### Calculated outward shift of the neighbours, density of states near the Fermi level and maximum shift of a host atom of point defects in crystals that contain titanium

Below are the outward shift of the neighbours, density of states near the Fermi level and maximum shift of a host atom of 8 point defects in crystals that contain titanium. They were calculated, not measured. The method was PBE, and the program was VASP.

| crystal | crystal structure | defect | mean outward shift of neighbours (Å) | DOS within 0.4 eV of the Fermi level (states/eV per atom) | max. shift of a host atom (Å) |
|---|---|---|---|---|---|
| TiWN | P31m | W-on-Ti antisite, cell of 27 atoms | 0.016 | 0.49 | 0.0 |
| TiIrO4 | I-4m2 | Ir-on-Ti antisite, cell of 30 atoms | 0.021 | 0.48 | 0.1 |
| TiMoN2 | P-3m1 | Ti-on-Mo antisite, +0.5% biaxial strain in the (0001) plane, cell of 36 atoms | −0.028 | 0.44 | 0.0 |
| Ti4Al2CN | P-3m1 | C-on-N antisite, cell of 32 atoms | 0.007 | 0.43 | 0.0 |
| ZrTi3Si4 | Pm | Ti-on-Zr antisite, cell of 32 atoms | −0.050 | 0.42 | 0.1 |
| Zr2HfTiN4 | P4/mmm | Zr vacancy, cell of 31 atoms | 0.028 | 0.38 | 0.1 |
| HfTiSi4 | Amm2 | Si-on-Hf antisite, cell of 30 atoms | −0.036 | 0.29 | 0.2 |
| TiTaNbC3 | P3m1 | Ti vacancy, cell of 23 atoms | 0.057 | 0.27 | 0.1 |

The density of states near the Fermi level ranges from 0.27 states/eV per atom for the Ti vacancy in TiTaNbC3 to 0.49 states/eV per atom for the W-on-Ti antisite in TiWN. The table shows a tendency. A higher density of states near the Fermi level usually comes with a smaller maximum shift of a host atom. Compare the Ir-on-Ti antisite in TiIrO4 with the C-on-N antisite in Ti4Al2CN. The Ir-on-Ti antisite in TiIrO4 has the higher density of states near the Fermi level of the two, 0.48 states/eV per atom against 0.43 states/eV per atom. Its maximum shift of a host atom is still larger, 0.1 Å against 0.0 Å. This pair is an exception. Split the table into the 4 crystals that contain nitrogen and the others. The mean density of states near the Fermi level is 0.43 states/eV per atom in the first group. It is 0.36 states/eV per atom in the second.